The table below lists the transverse speed of sound and entropy at 298 K of 9 crystals that contain lithium, all calculated with LDA in VASP.

```
crystal               transverse speed of sound (km/s)  entropy at 298 K (J/(K·mol of atoms))
LiAlAu2 (Heusler)                                1.813                                  35.88
Na5Li3Te4 (P-43m)                                1.905                                  37.06
LiI (rock salt)                                  1.949                                  40.26
Li2Te (antifluorite)                             2.342                                  29.00
LiAlAg2 (Heusler)                                2.368                                  32.49
Li2AlPd (F-43m)                                  2.787                                  24.30
LiZnN (half-Heusler)                             4.420                                  17.13
Li2S (antifluorite)                              4.536                                  18.90
Li2O (antifluorite)                              6.029                                  11.25
```

There is a tendency, rather than a strict rule, for a higher transverse speed of sound to accompany a lower entropy at 298 K. Compare LiI with LiAlAu2. The transverse speed of sound is 1.949 km/s for LiI and 1.813 km/s for LiAlAu2, so LiI has the higher transverse speed of sound, but its entropy at 298 K is higher: 40.26 J/(K·mol of atoms) against 35.88 J/(K·mol of atoms).